# Maximum atomic spin moment and gap between filled and empty levels of point defects in crystals that contain titanium

For 7 point defects in crystals that contain titanium, the maximum atomic spin moment and gap between filled and empty levels were calculated with r2SCAN using VASP. The results are given in the table. Atomic positions and cell parameters were taken from earlier relaxations with PBEsol.

| crystal | crystal structure | defect | max. spin moment of an atom (μB) | gap between filled and empty levels (eV) |
|---|---|---|---|---|
| Ba2SrTi3O9 | Amm2 | Ti vacancy (site 1 of 3), cell of 29 atoms | 0.4 | 0.00 |
| Hf3Ti3N4O6 | Cm | Hf vacancy (site 1 of 3), cell of 47 atoms | 1.2 | 0.03 |
| HfTi2VO8 | P2/m | O vacancy (next to 2 Ti and 1 V), cell of 23 atoms | 1.8 | 0.00 |
| SrTiO3 | cubic perovskite | Ti-on-Sr antisite, cell of 40 atoms | 1.7 | 0.07 |
| HfTiO4 | Pmc2_1 | 12.5% N | 0.6 | 0.60 |
| Ti4Bi2O11 | C2/m | V-doped, cell of 34 atoms | 0.9 | 0.94 |
| La2Ti2O7 | Fd-3m | Nb-doped, cell of 44 atoms | 0.3 | 0.00 |

Within this table, the gap between filled and empty levels cannot be inferred from the maximum atomic spin moment. The two show no clear trend.